Below are 10 crystals that contain barium. Their volume per atom, band gap and density were computed at the HISS level with the unnamed code. The mean atomic mass is not a calculated result. It follows directly from the chemical formula.

| crystal | structure | volume per atom (Å³) | band gap (eV) | density (g/cm³) | mean atomic mass (u) |
|---|---|---|---|---|---|
| CsBaBr3 | Pnma | 41.844 | 6.1 | 4.05 | 102 |
| BaSr3O4 | Pm-3m | 18.058 | 4.6 | 5.34 | 58 |
| BaO | P6_3/mmc | 24.525 | 4.1 | 5.19 | 77 |
| BaS3 | P-42_1m | 24.819 | 2.9 | 3.91 | 58 |
| BaPb2 | Pnma | 38.718 | 0.2 | 7.89 | 184 |
| Ba7CaPb16 | Pm | 37.787 | 0.2 | 7.90 | 180 |
| BaMgIn3 | I-4m2 | 29.326 | 0.0 | 5.73 | 101 |
| BaSi2 | CdI2 type | 25.332 | 0.0 | 4.23 | 64 |
| BaCa7Pb16 | Pm | 32.069 | 0.0 | 8.05 | 156 |
| BaMgAl3 | I-4m2 | 24.981 | 0.0 | 3.22 | 49 |

Now we compare the density with the band gap. In this table, no clear relation between them can be seen. Consider only the 3 crystals that contain lead. Their mean band gap comes to 0.1 eV. The remaining crystals give a mean of 2.5 eV.